The 10 crystals of space group Cc in the table are listed with their band gaps. These were obtained from calculations with PBE in VASP 6.6.1. Mean atomic masses are obtained from the formulas, independently of any calculation.

| crystal | mean atomic mass (u) | band gap (eV) |
|---|---|---|
| Sr2Hf2Pb2Bi | 165.1 | 0.000 |
| AlGa2Sb3 | 88.6 | 0.224 |
| HfWO5 | 63.2 | 2.252 |
| Hf3Ge3N8 | 61.8 | 2.255 |
| Ge3Sn3N8 | 49.0 | 0.932 |
| AlGaInN3 | 42.3 | 1.567 |
| YAlGaN3 | 37.9 | 2.471 |
| MgMnZnN3 | 31.1 | 0.000 |
| Li2CrO3 | 19.0 | 0.000 |
| SiCO4 | 17.3 | 6.473 |

The band gap does not follow the mean atomic mass in any evident way in this table. For the 3 crystals that contain oxygen, the band gap averages 2.908 eV, compared with 1.064 eV for all others.